The following table holds calculated values. It gives the band gap and formation energy for 13 crystals of space group C2/c. The calculations used PBE in Quantum ESPRESSO 7.5. Unlike the other columns, the mean atomic mass does not come from the calculations. It is read off the formula.

```
crystal    mean atomic mass (u)  band gap (eV)  formation energy (eV/atom)
LaTaO4                       64           4.11                       -3.23
ScNbO4                       34           3.33                       -3.05
Li2TaNbO6                    38           3.86                       -2.61
Li4B2O5                      12           4.95                       -2.28
AlAuO3                       54           1.43                       -1.29
BiSbO4                       66           2.43                       -1.27
ZrTaNbN3                     68           0.00                       -1.23
LiBiO3                       53           0.94                       -1.11
Ag3PO4                       52           0.47                       -1.05
InAuO3                       72           1.15                       -0.76
HfTaMoC3                     82           0.00                       -0.53
TaBiSe4                     118           0.50                       -0.48
Cd2P3Cl                      59           1.13                       -0.39
```

The mean band gap is 2.52 eV for the 9 crystals that contain oxygen. It is 0.41 eV for all other crystals. Crystals with a higher formation energy mostly have a smaller band gap. Cd2P3Cl and ZrTaNbN3 form an exception. Cd2P3Cl has the higher formation energy of the two, with -0.39 eV/atom against -1.23 eV/atom. Its band gap, however, is larger, with 1.13 eV against 0.00 eV.